This table covers 13 crystals of two elements. For each, the longitudinal speed of sound, density, heat capacity at 300 K and Debye temperature were computed with PET-OMAD-S. UPET 0.3.1 was used.

```
crystal   structure  longitudinal speed of sound (km/s)  density (g/cm³)  isobaric heat capacity at 300 K (J/(K·mol of atoms))  elastic Debye temperature (K)
Al5W         P6_322                                6.85            5.837                                                    22                          550.0
Cu3Sn    Cu3Au type                                4.14            9.285                                                    26                          269.3
Si5Sn3        P-43m                                5.06            4.126                                                    22                          311.9
ScCd      CsCl type                                4.21            6.179                                                    24                          264.6
LiIr        WC type                                4.30           12.592                                                    22                          315.4
Ir3Ru    Cu3Au type                                5.97           20.298                                                    24                          493.5
LuPt3    Cu3Au type                                3.97           19.235                                                    25                          274.6
InPd3        I4/mmm                                4.44           11.515                                                    25                          278.6
ZnTe       wurtzite                                3.72            5.718                                                    24                          220.8
TiAl3        I4/mmm                                7.83            3.429                                                    22                          644.2
Al3Cu          Cmmm                                5.92            4.087                                                    24                          422.1
Ga2O3          C2/m                                6.68            5.888                                                    19                          533.9
SrCa3    Cu3Au type                                3.64            2.000                                                    25                          188.3
```

In most cases, a higher Debye temperature goes with a higher longitudinal speed of sound. Exceptions may occur. One exception is LuPt3 compared with ScCd: LuPt3 has the higher Debye temperature of the two (274.6 K against 264.6 K), yet its longitudinal speed of sound is lower (3.97 km/s against 4.21 km/s). Of these crystals, 3 contain aluminium. Their mean longitudinal speed of sound is 6.87 km/s. For the others, it is 4.61 km/s. At the top of the range in longitudinal speed of sound stands TiAl3, with 7.83 km/s. At the bottom stands SrCa3, with 3.64 km/s.